We calculated the minimum direct gap and effective electron mass for 16 crystals that contain gallium with LDA in CP2K, and the results are listed below. The crystal structures themselves come from an earlier relaxation with PBE, a separate method.

| crystal | minimum direct gap (eV) | electron mass (mₑ) |
|---|---|---|
| AlGaO3 (R-3) | 3.76 | 0.31 |
| Ga6AsN5 (P31m) | 0.74 | 0.10 |
| Y2Al3GaN6 (Cm) | 2.24 | 0.26 |
| Al5GaN6 (Cm) | 3.62 | 0.29 |
| AlGa2In3N6 (Cm) | 0.55 | 0.08 |
| Al3GaIn4N8 (Cm) | 0.73 | 0.13 |
| Al3Ga2As5 (R3m) | 0.70 | 0.05 |
| Sc3AlGaN5 (R3m) | 1.45 | 0.39 |
| Ga3InN4 (Cm) | 0.82 | 0.10 |
| AlGa3O6 (R3) | 3.01 | 0.26 |
| ScGaO3 (R32) | 3.60 | 0.42 |
| GaSbO4 (P3_121) | 2.10 | 0.40 |
| Al2GaN3 (Pm) | 3.05 | 0.28 |
| AlGa7N8 (Cm) | 1.94 | 0.18 |
| Al3Ga3In2N8 (Cm) | 1.29 | 0.17 |
| Al3Ga5N8 (Cm) | 2.53 | 0.22 |

Crystals with a larger minimum direct gap mostly have a larger effective electron mass as well. AlGa3O6 and Sc3AlGaN5 go against this. With 3.01 eV, AlGa3O6 has the larger minimum direct gap (for Sc3AlGaN5 it is 1.45 eV), but the effective electron mass of AlGa3O6, 0.26 mₑ, is smaller than that of Sc3AlGaN5, 0.39 mₑ. We can split the table into two groups: 4 crystals that contain indium, with a mean minimum direct gap of 0.85 eV, and the rest, with a mean of 2.40 eV. These results don't tell us which crystals can be made in practice. Some of the crystals here exist only on paper.